**Data set on crystals that contain bromine, with band gaps**

Listed are 9 crystals that contain bromine with their band gaps, as calculated in VASP with revTPSS. These calculations used structures relaxed previously with r2SCAN. Mean atomic masses were taken from the formulas and were not a result of the calculations.

| crystal | structure | mean atomic mass (u) | band gap (eV) |
|---|---|---|---|
| MnH4BrClO2 | Cm | 22.9 | 2.183 |
| K2HBrO | P2_1/m | 35.0 | 4.042 |
| Cs3Mg3Br7Cl2 | C2/m | 73.5 | 4.285 |
| CsMgBr3 | R-3m | 79.4 | 4.092 |
| InBr3 | R-3c | 88.6 | 1.340 |
| CoPtBr6 | R-3 | 91.7 | 0.745 |
| Cd2AsBr | P-6m2 | 94.9 | 0.000 |
| Cs2InAgBr6 | Fm-3m | 96.8 | 0.404 |
| Cs2SnPbBr6 | Fm-3m | 107.1 | 1.140 |

A tendency showed between band gap and mean atomic mass: as one rose, the other mostly fell. Against this tendency, Cs3Mg3Br7Cl2 had a larger band gap than MnH4BrClO2 (4.285 eV and 2.183 eV) but a higher mean atomic mass (73.5 u and 22.9 u). A further case was recorded for Cs2SnPbBr6 and Cd2AsBr. Of the two, Cs2SnPbBr6 had the larger band gap, at 1.140 eV against 0.000 eV. Its mean atomic mass, however, was higher: 107.1 u for Cs2SnPbBr6 against 94.9 u for Cd2AsBr. In band gap, the table spanned 0.000 eV (Cd2AsBr) to 4.285 eV (Cs3Mg3Br7Cl2).